PET-MAD-S 1.6+D3(BJ) calculations in UPET supplied the lattice parameter a and density of the 6 crystals of space group P6_3mc that contain carbon in the following table. The column of mean atomic mass derives from the formula alone, not from the calculations.

```
crystal	mean atomic mass (u)	a (Å)	density (g/cm³)
SnC	65.36	3.56	6.817
NbInC2	57.94	3.61	6.324
HfSiC2	57.65	3.36	7.374
GeC	42.32	3.22	5.953
ZrSiC2	35.83	3.39	4.471
SiC	20.05	3.07	3.249
```

The mean atomic mass and the lattice parameter a broadly go together: crystals whose mean atomic mass is higher mostly have a larger lattice parameter a. SnC and NbInC2 do not fit the pattern. With 65.36 u, SnC has a higher mean atomic mass than NbInC2 with 57.94 u, yet the lattice parameter a of SnC (3.56 Å) is smaller than that of NbInC2 (3.61 Å). The largest lattice parameter a belongs to NbInC2 (3.61 Å) and the smallest to SiC (3.07 Å).